**Table of density of states near the Fermi level and work function: films that contain tantalum**

Calculated with RPBE in VASP: density of states near the Fermi level and work function of 11 films that contain tantalum. The crystal structures were relaxed beforehand with PBE.

```
crystal              crystal structure                     film  DOS within 0.2 eV of the Fermi level (states/eV per atom)  work function (eV)
TaW(010)                          Cmmm                   18.5 Å                                                      0.835               4.631
TaPtWSi2Ge(100)                      –   8 Å, Pt at the surface                                                      0.666               4.652
Ta2AsP(010)                       Imm2                    8.5 Å                                                      0.663               4.590
Ta2WSi6(001)                         –  13 Å, Ta at the surface                                                      0.578               3.955
TaVWSi6(001)                         –   13 Å, V at the surface                                                      0.561               4.189
TiTaSi3Ge(100)                      C2                    6.4 Å                                                      0.542               4.131
TaNbWC3(010)                      Imm2                    4.4 Å                                                      0.497               3.508
Ta2WMoSi8(010)                    Cmm2                   12.0 Å                                                      0.458               4.233
TaCo3Ir3Si3Ge2(100)                  –  14 Å, Ta at the surface                                                      0.457               3.914
HfTaWSi6(001)                        –  13 Å, Hf at the surface                                                      0.432               3.264
TaNbC2(11-20)                     R-3m                    9.5 Å                                                      0.381               3.727
```

Of all entries, TaPtWSi2Ge(100) shows the largest work function (4.652 eV) and HfTaWSi6(001) the smallest (3.264 eV). Density of states near the Fermi level and work function tend to rise together. A higher density of states near the Fermi level usually comes with a larger work function. The tendency does not always hold. For Ta2WSi6(001), the density of states near the Fermi level is higher than for Ta2WMoSi8(010) (0.578 states/eV per atom against 0.458 states/eV per atom), and still its work function is smaller (3.955 eV against 4.233 eV). Likewise, TaNbWC3(010) does not follow the rule when set against TaCo3Ir3Si3Ge2(100). Its density of states near the Fermi level is higher (0.497 states/eV per atom against 0.457 states/eV per atom), but its work function is smaller (3.508 eV against 3.914 eV).